**A comparison of density of states near the Fermi level and net spin moment per atom across films with (10-10) faces**

This table summarises the density of states near the Fermi level and net spin moment per atom of 8 films with (10-10) faces. The values are not measured but were calculated with HSE06 in the unnamed plane-wave code. These calculations start from structures that had already been relaxed with PBEsol.

| crystal | crystal structure | film | DOS within 0.2 eV of the Fermi level (states/eV per atom) | net moment per atom (μB) |
|---|---|---|---|---|
| Mn2ZnO6(10-10) | P-31m | 12.4 Å | 0.11 | 0.4 |
| Ba2TiMnSe6(10-10) | P-3m1 | 18.0 Å | 0.11 | 0.3 |
| NaCr2Ag3O4(10-10) | – | 10 Å, Na at the surface | 0.12 | 0.6 |
| CrAg2O2(10-10) | – | 10 Å, Ag at the surface | 0.12 | 0.6 |
| Cr2Ag3AuO4(10-10) | – | 10 Å, Au at the surface | 0.13 | 0.5 |
| Cr2CuAg3O4(10-10) | – | 10 Å, Cu at the surface | 0.13 | 0.6 |
| InNi3(10-10) | P6_3/mmc | 4.6 Å | 0.36 | 0.6 |
| MnInCu4(10-10) | P6_3mc | 4.2 Å | 0.39 | 0.8 |

Of the crystals listed, MnInCu4(10-10) has the largest net spin moment per atom, at 0.8 μB, and Ba2TiMnSe6(10-10) the smallest net spin moment per atom, at 0.3 μB. The density of states near the Fermi level and the net spin moment per atom rise together in most cases, though not in every pair of crystals. Cr2Ag3AuO4(10-10) departs from this trend. Its density of states near the Fermi level is higher than that of NaCr2Ag3O4(10-10) (0.13 states/eV per atom against 0.12 states/eV per atom), yet its net spin moment per atom is smaller (0.5 μB against 0.6 μB).